## Ionisation energy and band gap of films with (100) faces that contain oxygen

The table below lists the ionisation energy and band gap of 15 films with (100) faces that contain oxygen. All values were calculated with PBE in VASP.

| crystal | crystal structure | film | ionisation energy (eV) | band gap (eV) |
|---|---|---|---|---|
| CuBiTeO(100) | P4/nmm | 8.1 Å | 3.85 | 0.15 |
| Sr4Bi2O(100) | I4/mmm | 10.1 Å | 2.76 | 0.16 |
| HfWO4(100) | P-1 | 5.0 Å | 3.49 | 0.38 |
| SnSiO4(100) | Pmn2_1 | 7.5 Å | 6.48 | 0.46 |
| CaMnO3(100) | Pnma | 5.4 Å | 5.19 | 0.91 |
| K4I2O(100) | I4/mmm | 8.0 Å | 2.91 | 0.94 |
| Nb2O5(100) | C2/m | 13.0 Å | 5.82 | 1.43 |
| Sr2TiSnO6(100) | P4/mbm | 8.5 Å | 6.07 | 2.09 |
| TiWO5(100) | Pmn2_1 | 7.6 Å | 6.92 | 2.20 |
| KLaTi2O6(100) | I-42m | 11.1 Å | 5.94 | 2.38 |
| ZrTiO4(100) | C2/m | 10.4 Å | 6.07 | 2.40 |
| TiO2(100) | P4_2/mnm | 4.6 Å | 7.96 | 3.16 |
| LiLaTiO4(100) | P4/nmm | 3.8 Å | 5.91 | 3.47 |
| YTaO4(100) | I-4m2 | 8.0 Å | 6.55 | 3.57 |
| ZrO2(100) | P4_2/mnm | 9.8 Å | 7.54 | 3.91 |

Of the crystals in the table, ZrO2(100) has the largest band gap, at 3.91 eV, and CuBiTeO(100) has the smallest band gap, at 0.15 eV. When the crystals are compared, those with a larger band gap usually also show a higher ionisation energy, though there may be exceptions. An exception is LiLaTiO4(100): its band gap is larger than that of SnSiO4(100) (3.47 eV against 0.46 eV), yet its ionisation energy is lower (5.91 eV against 6.48 eV). Another case that does not fit is the comparison of K4I2O(100) with CuBiTeO(100). Here K4I2O(100) reaches a larger band gap of 0.94 eV, compared with 0.15 eV for CuBiTeO(100), and yet its ionisation energy of 2.91 eV is lower than the 3.85 eV of CuBiTeO(100). The mean band gap is 2.62 eV for the 6 crystals that contain titanium and 1.32 eV for the others.